For 7 crystals of space group P4/mmm that contain oxygen, the minimum direct gaps were calculated with LAK in VASP. The results are listed in the table below. The structures used here come from an earlier relaxation with LDA. No calculation is involved in the mean atomic mass, which follows from the composition given by the formula. Calculations of this kind do not show whether all of these crystals can be made. Some of them exist only on paper.

| crystal | mean atomic mass (u) | minimum direct gap (eV) |
|---|---|---|
| SrCaHf2O6 | 58.07 | 4.7 |
| Ba2ZrSnO6 | 58.06 | 5.1 |
| Sr2HfSnO6 | 56.84 | 4.6 |
| Ba2TiSnO6 | 53.72 | 2.8 |
| SrCaZr2O6 | 40.61 | 4.2 |
| Ca2TiSnO6 | 34.27 | 3.3 |
| SrCaTi2O6 | 31.94 | 2.7 |

As a rule, a larger minimum direct gap goes with a higher mean atomic mass, though not in every case. The tendency does not hold for Ba2ZrSnO6 and SrCaHf2O6. The minimum direct gap of Ba2ZrSnO6, 5.1 eV, is larger than that of SrCaHf2O6, 4.7 eV, but its mean atomic mass, 58.06 u, is lower than the 58.07 u of SrCaHf2O6. The minimum direct gap ranges from 2.7 eV for SrCaTi2O6 to 5.1 eV for Ba2ZrSnO6. The 3 crystals that contain titanium have a mean minimum direct gap of 2.9 eV. For the others the mean is 4.7 eV.